On the mean nearest-neighbour distance and density of crystals of space group I4_1/amd

In the table that follows, 9 crystals of space group I4_1/amd are listed together with their mean nearest-neighbour distance and density. These values were not measured but calculated, with PET-OMat-S in UPET.

| crystal | mean nearest-neighbour distance (Å) | density (g/cm³) |
|---|---|---|
| LuPO4 | 1.672 | 6.45 |
| AgSbS2 | 2.751 | 5.67 |
| Li2AgSn2 | 2.787 | 5.52 |
| GeO2 | 1.890 | 5.34 |
| ZrSiO4 | 1.725 | 4.53 |
| ScAlN2 | 2.045 | 4.09 |
| LaMg2 | 3.284 | 3.68 |
| CaCrO4 | 1.786 | 3.05 |
| Al | 2.740 | 2.32 |

The values of the mean nearest-neighbour distance were scattered without a clear pattern when set against the density. Among the crystals of the table, LaMg2 had the largest mean nearest-neighbour distance, at 3.284 Å, and LuPO4 the smallest, at 1.672 Å.